**Crystals that contain tin: density of states near the Fermi level, formation energy and density**

Calculations with PBEsol in VASP provide the density of states near the Fermi level, formation energy and density of 8 crystals that contain tin, which are given in the table below. The mean atomic mass is included for reference. It is derived from the formula, not from the calculations.

```
crystal     structure  DOS within 0.2 eV of the Fermi level (states/eV per atom)  formation energy (eV/atom)  mean atomic mass (u)  density (g/cm³)
CoSnSb2           R3m                                                      0.846                      0.2554                   105            6.422
WSnS4            Cmmm                                                      0.454                     -0.2834                    72            5.712
La2PtSnO6         R-3                                                      0.428                     -2.1658                    69            8.401
CaGe2Sn        P4/mmm                                                      0.422                     -0.3296                    76            5.845
CdHg2SnTe4       Pmmm                                                      0.371                     -0.1732                   143            8.491
NiCu2AuSn2       I4mm                                                      0.342                     -0.1200                   103           10.659
Zn4SnSe5       I4/mmm                                                      0.194                     -0.3827                    78            6.446
Ge3Sn            P3m1                                                      0.089                      0.0547                    84            5.384
```

As the mean atomic mass increases, the formation energy mostly increases too. An exception is CdHg2SnTe4. Its mean atomic mass of 143 u exceeds the 84 u of Ge3Sn, but its formation energy, -0.1732 eV/atom, is lower than that of Ge3Sn, 0.0547 eV/atom. The highest formation energy is found for CoSnSb2 and the lowest for La2PtSnO6.